Computed values for crystals that contain silver: elastic constant C33 and minimum optical phonon frequency

Calculated with PET-OMat-S in UPET, the elastic constant C33 and minimum optical phonon frequency of 11 crystals that contain silver are set out below.

| crystal | C33 (GPa) | min. optical phonon at Γ (cm⁻¹) |
|---|---|---|
| Ga3Ag2 (P-3m1) | 93.65 | 47.20 |
| InAgSn (P3m1) | 86.00 | 37.60 |
| AgW4 (I4/mmm) | 220.85 | 92.93 |
| AlCuAg (P3m1) | 189.15 | 86.59 |
| Hf2AgSb3 (P-4m2) | 140.79 | 53.86 |
| TiAl5AgMo (P4/mmm) | 181.34 | 127.89 |
| InCuAg2 (I4/mmm) | 115.94 | 67.41 |
| Al2AgSn2Sb (P-6m2) | 48.22 | −69.51 |
| TiAgPt2 (P4/mmm) | 233.43 | 84.42 |
| AlCu5AgSn (R3m) | 104.08 | 51.90 |
| TiAlAg2 (P4/mmm) | 113.76 | 82.30 |

- There is a general tendency for a higher minimum optical phonon frequency to be accompanied by a higher elastic constant C33.
- Compare TiAl5AgMo with TiAgPt2: the minimum optical phonon frequency is 127.89 cm⁻¹ for TiAl5AgMo and 84.42 cm⁻¹ for TiAgPt2, so higher for TiAl5AgMo, whereas the elastic constant C33 of TiAl5AgMo, 181.34 GPa, is lower than that of TiAgPt2, 233.43 GPa.
- The highest elastic constant C33 in the table belongs to TiAgPt2, at 233.43 GPa, and the lowest to Al2AgSn2Sb, at 48.22 GPa.

Frequencies listed as negative in the table are imaginary. Where they occur, the structure is not stable in the form given. It should be borne in mind that calculations such as these do not establish whether the crystals can be made. Several exist only on paper.